The table below lists the density and band gap of 7 crystals of space group P4_2/mnm, calculated with r2SCAN+D3(BJ) in VASP. The column for mean atomic mass is derived from the chemical formulae rather than from the calculations.

\begin{tabular}{lrrr}
\hline
crystal & density (g/cm³) & mean atomic mass (u) & band gap (eV) \\
\hline
Se & 4.752 & 78.97 & 0.000 \\
As & 5.522 & 74.92 & 0.000 \\
NbCl3O & 3.160 & 43.05 & 2.766 \\
GaN & 5.860 & 41.87 & 2.354 \\
AlN & 3.178 & 20.49 & 4.586 \\
SiO2 & 4.302 & 20.03 & 6.622 \\
N & 1.220 & 14.01 & 7.145 \\
\hline
\end{tabular}

On the whole, a higher density is accompanied by a smaller band gap. One departure from the trend concerns SiO2 and NbCl3O. With 4.302 g/cm³ against 3.160 g/cm³, SiO2 has the higher density, but its band gap (6.622 eV) is larger than that of NbCl3O (2.766 eV). Of all entries, GaN has the highest density and N the lowest density, at 5.860 g/cm³ and 1.220 g/cm³ respectively.